We calculated the refractive index, static permittivity, birefringence and formation energy of 9 crystals of space group R-3m that contain oxygen with r2SCAN, using the unnamed code. The table shows the results.

| crystal | long-wavelength refractive index | static relative permittivity | birefringence, extraordinary less ordinary index | formation energy (eV/atom) |
|---|---|---|---|---|
| Ca2AuBrO2 | 2.008 | 9 | −0.0390 | −2.2794 |
| AlCuO2 | 2.292 | 9 | −0.3583 | −2.2892 |
| GaCuO2 | 2.339 | 10 | −0.3084 | −1.5100 |
| YCuO2 | 2.152 | 10 | −0.1574 | −2.6012 |
| LiAlO2 | 1.706 | 11 | −0.0483 | −2.9698 |
| YAuO2 | 2.263 | 11 | −0.1085 | −2.4529 |
| Ba2CuO2F | 1.869 | 11 | −0.1358 | −2.5776 |
| MgZnO2 | 1.939 | 16 | −0.0302 | −2.2521 |
| Ca3Ta2O8 | 1.845 | 37 | 0.0386 | −3.1806 |

The refractive index and the formation energy tend to rise together: a higher refractive index usually goes with a higher formation energy. The tendency does not hold for YAuO2 and MgZnO2. Although the refractive index of YAuO2 is higher (2.263 against 1.939), its formation energy is lower (−2.4529 eV/atom against −2.2521 eV/atom). GaCuO2 has the highest formation energy in the table, −1.5100 eV/atom, and Ca3Ta2O8 has the lowest, −3.1806 eV/atom.